## Calculated electron affinity, ionisation energy and band gap of films with (110) faces

We calculated the electron affinity, ionisation energy and band gap of 18 films with (110) faces. The method was HSEsol, and the program was VASP. We did not relax the structures again. They had been relaxed with PBE before.

```
crystal	crystal structure	film	electron affinity (eV)	ionisation energy (eV)	band gap (eV)
BaCl2(110)	fluorite	10.3 Å	1.3	7.22	5.971
GeSe2(110)	I-42d	12.9 Å	4.5	6.86	2.331
CsTlI2(110)	–	11 Å, Tl at the surface	2.9	6.44	3.570
GaCuS2(110)	I-42d	7.6 Å	3.7	6.22	2.494
InN(110)	zinc blende	3.6 Å	4.2	6.14	1.958
Ge6P2N4O3(110)	–	9 Å, P at the surface	4.9	6.12	1.208
CsRbI2(110)	–	11 Å, Rb at the surface	1.8	6.06	4.274
GaCuSe2(110)	I-42d	12.0 Å	4.2	5.95	1.754
MgO(110)	rock salt	18.0 Å	2.3	5.83	3.521
SnS(110)	Pnma	3.8 Å	4.2	5.74	1.546
InP(110)	zinc blende	8.4 Å	3.8	5.70	1.897
BSb(110)	zinc blende	3.7 Å	3.9	5.44	1.541
Ge6Sb2N4O3(110)	–	9 Å, Sb at the surface	4.5	5.33	0.877
InAs(110)	zinc blende	13.1 Å	4.3	5.30	1.034
TiPtSi(110)	half-Heusler	10.4 Å	4.0	4.52	0.538
ScAlN2(110)	P4/mmm	8.7 Å	1.9	4.38	2.487
NaLaO2(110)	I4_1/amd	5.1 Å	1.6	3.92	2.300
Li3Sb(110)	Fm-3m	4.6 Å	2.7	3.81	1.137
```

The band gap is largest for BaCl2(110) (5.971 eV) and smallest for TiPtSi(110) (0.538 eV). Crystals with a larger electron affinity mostly have a smaller band gap. There are exceptions. Li3Sb(110) and GeSe2(110) are a counterexample. With 4.5 eV against 2.7 eV, GeSe2(110) has the larger electron affinity. But its band gap is larger: 2.331 eV, against 1.137 eV for Li3Sb(110). CsTlI2(110) and NaLaO2(110) also break the trend. The electron affinity of CsTlI2(110) is larger, at 2.9 eV against 1.6 eV. But the band gap of CsTlI2(110) is larger, at 3.570 eV against 2.300 eV. Group the crystals that contain antimony. There are 3 of them, with a mean band gap of 1.185 eV. The others average 2.459 eV.